Table of Debye temperature and density for crystals of two elements

Below you'll find 13 crystals of two elements with their Debye temperature and density. These are calculated values. The method was MACE-MPA-0, run in MACE.

\begin{tabular}{lrr}
\hline
crystal & elastic Debye temperature (K) & density (g/cm³) \\
\hline
AuPd (P4/mmm) & 207.5 & 15.0 \\
Mn2W (P6\_3/mmc) & 378.8 & 13.0 \\
HfSi2 (Cmcm) & 485.1 & 8.1 \\
Zn3Au (Cu3Au type) & 184.1 & 10.6 \\
Mn3Fe5 (Im-3m) & 464.3 & 8.2 \\
NiRu2 (P-62m) & 481.4 & 11.1 \\
CeB6 (Pm-3m) & 639.9 & 4.9 \\
Sc2O3 (P-3m1) & 487.9 & 4.1 \\
Ni2Pd (I4/mmm) & 410.8 & 9.9 \\
BaCa3 (Fm-3m) & 151.7 & 2.3 \\
Ni2Rh (CdI2 type) & 466.1 & 9.9 \\
GeO2 (P3\_121) & 345.5 & 4.0 \\
MnW (CsCl type) & 313.8 & 14.9 \\
\hline
\end{tabular}

AuPd has the highest density in the table, at 15.0 g/cm³. BaCa3 has the lowest, at 2.3 g/cm³. I see no clear relation between Debye temperature and density in this table. NiRu2 and Sc2O3 have nearly the same Debye temperature, 481.4 K and 487.9 K. Their density differs clearly, 11.1 g/cm³ against 4.1 g/cm³. For the 3 crystals that contain manganese, I get a mean density of 12.0 g/cm³. The remaining ones give 8.0 g/cm³.